Density of states near the Fermi level, change in volume per atom and substitution energy: germanium-doped crystals

Below are 12 germanium-doped crystals, each with its density of states near the Fermi level, change in volume per atom and substitution energy as calculated with PBEsol in the unnamed code.

| crystal | crystal structure | defect | DOS within 0.4 eV of the Fermi level (states/eV per atom) | change in volume (%) | substitution energy (eV) |
|---|---|---|---|---|---|
| Nb2C | CdI2 type | Ge-doped, cell of 27 atoms | 0.6 | 3.62 | 3.78 |
| InP | rock salt | Ge-doped, cell of 32 atoms | 0.5 | 1.03 | 0.55 |
| WSi2 | I4/mmm | Ge-doped, cell of 27 atoms | 0.2 | 2.07 | 4.96 |
| MoN | P6_3/mmc | Ge-doped, cell of 32 atoms | 0.4 | 1.26 | 3.05 |
| Pd | fcc | Ge-doped, cell of 27 atoms | 1.5 | -0.17 | -1.81 |
| GaInSb2 | R3m | Ge-doped, cell of 32 atoms | 0.1 | -0.47 | 0.75 |
| TaNb3Al12 | P2/m | Ge-doped, cell of 32 atoms | 0.2 | -0.03 | 0.46 |
| AlB2 | P6/mmm | Ge-doped, cell of 24 atoms | 0.1 | 2.67 | 2.22 |
| Fe | bcc | Ge-doped, cell of 32 atoms | 0.9 | 0.78 | -0.62 |
| Ir | fcc | Ge-doped, cell of 27 atoms | 0.9 | 0.08 | 0.52 |
| V2GaC | P6_3/mmc | Ge-doped, cell of 32 atoms | 0.6 | -0.15 | -0.02 |
| Cu3AsS4 | I-42m | Ge-doped, cell of 32 atoms | 0.3 | -0.35 | -1.17 |

The substitution energy ranges from -1.81 eV for Ge-doped Pd up to 4.96 eV for Ge-doped WSi2. Crystals with a higher substitution energy mostly have a larger change in volume per atom too. Ge-doped Fe and Ge-doped GaInSb2 are one counterexample. The substitution energy of Ge-doped GaInSb2 (0.75 eV) is higher than that of Ge-doped Fe (-0.62 eV), but the change in volume per atom of Ge-doped GaInSb2 (-0.47 %) is smaller than that of Ge-doped Fe (0.78 %).

Neutral defects only, with atoms exchanged with the pure elements.